For 9 crystals that contain scandium, the volume per atom and density were calculated with PBE. The calculations were run in the unnamed plane-wave code, and the results are collected in the table below. The mean atomic mass is determined by the formula and does not depend on the calculations.

| crystal | mean atomic mass (u) | volume per atom (Å³) | density (g/cm³) |
|---|---|---|---|
| ScNbTe3 (R32) | 104.1 | 31.40 | 5.506 |
| ScAlN2 (I4_1/amd) | 25.0 | 10.13 | 4.097 |
| ScAl2N3 (P3m1) | 23.5 | 11.49 | 3.395 |
| Sc2SiF2 (P-6m2) | 31.2 | 15.29 | 3.388 |
| ScB2N3 (P-62m) | 18.1 | 9.30 | 3.230 |
| Sc2F3 (R-3m) | 29.4 | 15.21 | 3.208 |
| Sc4PbF2 (P6/mmm) | 60.7 | 32.24 | 3.127 |
| Sc5Al (P-62m) | 42.0 | 22.85 | 3.049 |
| Cs3Sc (Cu3Au type) | 110.9 | 73.81 | 2.495 |

The mean atomic mass and the volume per atom tend to increase together. ScNbTe3 and Sc4PbF2 run against this tendency. ScNbTe3 has the higher mean atomic mass (104.1 u against 60.7 u), yet its volume per atom is smaller (31.40 Å³ against 32.24 Å³).

With PBE, volumes usually come out slightly too large. The densities are correspondingly slightly too low.